Computed change in volume per atom and distance to the site's neighbours for point defects in crystals that contain hafnium

The following table holds 10 point defects in crystals that contain hafnium together with their change in volume per atom and distance to the site's neighbours, all calculated by me with r2SCAN+rVV10 in the unnamed code.

\begin{tabular}{lrrrr}
\hline
crystal & crystal structure & defect & change in volume (\%) & mean distance to neighbours (Å) \\
\hline
HfSe2 & CdI2 type & Te-doped, cell of 27 atoms & 1.338 & 2.7584 \\
CaHf2PbO6 & Imm2 & La-doped, cell of 40 atoms & 1.085 & 2.4782 \\
HfTaSeS3 & P3m1 & Y-doped, cell of 24 atoms & 0.099 & 2.6378 \\
Hf3N4 & I-43d & Mn-doped, cell of 28 atoms & -0.230 & 2.3232 \\
BaHfN2 & P4/nmm & Ta-doped, cell of 32 atoms & -0.781 & 2.0637 \\
Hf2PtS6 & P-3m1 & As-doped, cell of 36 atoms & -1.101 & 2.6396 \\
ZrHf3S8 & P-3m1 & Ta-doped, cell of 36 atoms & -1.254 & 2.4873 \\
HfS2 & CdI2 type & Re-doped, cell of 27 atoms & -1.589 & 2.4539 \\
Hf3Te2 & I4/mmm & 16.7\% Ti & -1.944 & 3.0523 \\
ZrHf3O8 & P-4m2 & 16.7\% Si & -2.657 & 1.6677 \\
\hline
\end{tabular}

The distance to the site's neighbours and the change in volume per atom do not appear to be related in any clear way here. In this table Te-doped HfSe2 has the largest change in volume per atom, 1.338 %, and ZrHf3O8 with 16.7% Si the smallest, -2.657 %.